## Volume per atom, maximum atomic spin moment and density of crystals that contain fluorine

Calculations with vdW-DF-C09 in SIESTA gave the volume per atom, maximum atomic spin moment and density of 9 crystals that contain fluorine shown in the table. Mean atomic mass is derived from the formula, not from the calculations.

\begin{tabular}{lrrrrr}
\hline
crystal & structure & volume per atom (Å³) & max. spin moment of an atom (μB) & density (g/cm³) & mean atomic mass (u) \\
\hline
Na2CuF4 & P2\_1/c & 12.2 & 0.7 & 3.6 & 27 \\
NiPtF6 & R-3 & 11.4 & 1.6 & 6.7 & 46 \\
KNiF3 & I4/mcm & 12.7 & 1.7 & 4.0 & 31 \\
CoPtF6 & R-3 & 11.6 & 2.6 & 6.6 & 46 \\
Sr2Fe2S2OF2 & I4/mmm & 15.5 & 3.2 & 4.8 & 45 \\
Ba2Fe2S2OF2 & I4/mmm & 17.4 & 3.4 & 5.4 & 56 \\
KFeF3 & I4/mcm & 13.5 & 3.6 & 3.7 & 30 \\
Cs2MnTlF6 & Fm-3m & 18.4 & 3.7 & 5.8 & 64 \\
KCrF3 & I4/mcm & 13.9 & 3.7 & 3.6 & 30 \\
\hline
\end{tabular}

For the 3 entries that contain iron, the mean maximum atomic spin moment is 3.4 μB. It is 2.3 μB for all other entries. The data show a general tendency for volume per atom to increase as maximum atomic spin moment increases. KFeF3 departs from the tendency relative to Sr2Fe2S2OF2: maximum atomic spin moment 3.6 μB against 3.2 μB, volume per atom 13.5 Å³ against 15.5 Å³. Its volume per atom is thus smaller although its maximum atomic spin moment is larger.

Not all of these crystals are necessarily makeable. The calculations do not address this, and some crystals exist only on paper.